### Formation energy and band gap for crystals of space group Imm2 that contain sulfur: calculated values

Here we have 21 crystals of space group Imm2 that contain sulfur. Their formation energy and band gap were computed with PBE, using Quantum ESPRESSO 7.5.

```
crystal,formation energy (eV/atom),band gap (eV)
Cd3Se2S,-0.62,0.6
CdHg4Se4S,-0.27,0.0
Mg3TeSeS,-1.15,1.9
Be4CdSe4S,-0.76,2.7
Pd4S5F3,-0.32,0.0
NaS2N,0.04,0.5
MgCd2Te2S,-0.68,0.9
PtGe3Se2S2,-0.13,0.0
MnGe3Se2S2,-0.26,0.0
MgZnPbS3,-0.74,0.7
Pb3SeS2,-0.55,0.5
Mg4CdSe4S,-1.14,2.2
Ni4S5F3,-0.52,0.0
CdSn4Se4S,-0.44,0.3
Mg7Te2Se2S3,-1.19,1.9
Zn4CdSe4S,-0.70,1.1
InSbTeS2,-0.15,0.3
Hg3TeSeS,-0.14,0.0
Cd5TeSeS3,-0.58,0.4
Mg3Se2S,-1.31,2.6
ReMoTe2S2,-0.47,0.0
```

The highest formation energy in the table belongs to NaS2N (0.04 eV/atom), the lowest to Mg3Se2S (−1.31 eV/atom). If you compare crystals two at a time, the one with the higher formation energy mostly has the smaller band gap. Look at NaS2N and Ni4S5F3 to see that the rule is not strict: NaS2N has a higher formation energy (0.04 eV/atom against −0.52 eV/atom), but a larger band gap (0.5 eV against 0.0 eV). Taking the 6 crystals that contain magnesium on their own gives a mean formation energy of −1.03 eV/atom, against −0.39 eV/atom for the others.